## Maximum gap near the Fermi level, maximum shift of a host atom and defect formation energy of hydrogen interstitials

Below are the maximum gap near the Fermi level, maximum shift of a host atom and defect formation energy for 7 hydrogen interstitials. All values were calculated with r2SCAN using the unnamed code.

```
crystal  crystal structure                            defect  max. gap near the Fermi level (eV)  max. shift of a host atom (Å)  defect formation energy (eV)
Si11Sn                  R3  H interstitial, cell of 25 atoms                                 0.3                          0.384                           1.7
WO3                 P4/ncc  H interstitial, cell of 33 atoms                                 1.6                          0.388                          −0.2
AlGaO3                 R32  H interstitial, cell of 41 atoms                                 4.8                          0.236                           4.0
SrHfO3                Pnma  H interstitial, cell of 41 atoms                                 4.9                          0.151                           3.3
ScGaN2               P-4m2  H interstitial, cell of 33 atoms                                 2.3                          0.210                           1.7
In2O3                 R-3c  H interstitial, cell of 41 atoms                                 1.7                          0.289                           1.0
Cu3AgO2               R-3m  H interstitial, cell of 25 atoms                                 0.7                          0.408                           0.9
```

On the whole, the maximum gap near the Fermi level is smaller where the maximum shift of a host atom is larger. Against this tendency, the H interstitial in WO3 has a larger maximum shift of a host atom than the H interstitial in Si11Sn (0.388 Å against 0.384 Å) and still a larger maximum gap near the Fermi level (1.6 eV against 0.3 eV). Defect energies in this section assume neutral defects and atoms exchanged with the pure elements.